## Crystals of space group P-6m2, longitudinal speed of sound and minimum optical phonon frequency

I ran PBEsol calculations in the unnamed code for 12 crystals of space group P-6m2, and the table collects their longitudinal speed of sound and minimum optical phonon frequency.

<table>
<tr><th>crystal</th><th>longitudinal speed of sound (km/s)</th><th>min. optical phonon at Γ (cm⁻¹)</th></tr>
<tr><td>Hf4BiAsP2</td><td>4.575</td><td>76</td></tr>
<tr><td>Al3Cd</td><td>4.843</td><td>58</td></tr>
<tr><td>LaLuO3</td><td>5.151</td><td>82</td></tr>
<tr><td>HfTaAlC</td><td>5.531</td><td>60</td></tr>
<tr><td>TaCo6W</td><td>6.124</td><td>109</td></tr>
<tr><td>NbCo6Mo</td><td>6.874</td><td>139</td></tr>
<tr><td>Nb2P3</td><td>6.885</td><td>137</td></tr>
<tr><td>Zr4AlSiN2</td><td>7.000</td><td>82</td></tr>
<tr><td>Zr2TaNbN4</td><td>7.453</td><td>97</td></tr>
<tr><td>Nb5C2N3</td><td>8.377</td><td>100</td></tr>
<tr><td>ZrNb3N4</td><td>8.413</td><td>120</td></tr>
<tr><td>TiNbN2</td><td>8.932</td><td>202</td></tr>
</table>

Of all entries, TiNbN2 has the highest longitudinal speed of sound, at 8.932 km/s, and Hf4BiAsP2 has the lowest, at 4.575 km/s. Sorting by longitudinal speed of sound puts the crystals roughly, but not exactly, in order of rising minimum optical phonon frequency.

One case against the trend: for Nb5C2N3 the longitudinal speed of sound is 8.377 km/s and the minimum optical phonon frequency is 100 cm⁻¹, for NbCo6Mo the longitudinal speed of sound is 6.874 km/s and the minimum optical phonon frequency is 139 cm⁻¹. The higher longitudinal speed of sound here comes with the lower minimum optical phonon frequency. For the crystals that contain nitrogen, 5 in all, the longitudinal speed of sound averages 8.035 km/s. For the remaining ones it averages 5.712 km/s. These calculations say nothing about whether every crystal listed here can actually be made, and some are known only on paper.